# Calculated volume per atom and maximum zone-centre phonon frequency without LO shift for crystals that contain cadmium

For 9 crystals that contain cadmium we have calculated the volume per atom and maximum zone-centre phonon frequency without LO shift with PBEsol, using VASP 6.6.1, and the results are collected in the following table.

| crystal | structure | volume per atom (Å³) | max. phonon at Γ, no LO shift (cm⁻¹) |
|---|---|---|---|
| Na3Cd | Fm-3m | 28.398 | 145.24 |
| CdAg3 | Cu3Au type | 17.340 | 162.76 |
| ZnCdHgTe3 | Imm2 | 32.144 | 171.69 |
| TlCd2AgSe4 | I-42m | 28.338 | 189.06 |
| Cd2SeS | P4/mmm | 21.084 | 201.66 |
| CdPbS2 | Pmmn | 22.739 | 251.77 |
| InCdSbS | R3m | 29.811 | 266.70 |
| Zn2CdSeS2 | Imm2 | 21.992 | 314.13 |
| Y3CdN | Pm-3m | 21.673 | 373.14 |

Setting the volume per atom beside the maximum zone-centre phonon frequency without LO shift, we see no recognizable trend in the values of this table. In the table, ZnCdHgTe3 has the largest volume per atom and CdAg3 the smallest, with values of 32.144 Å³ and 17.340 Å³ respectively.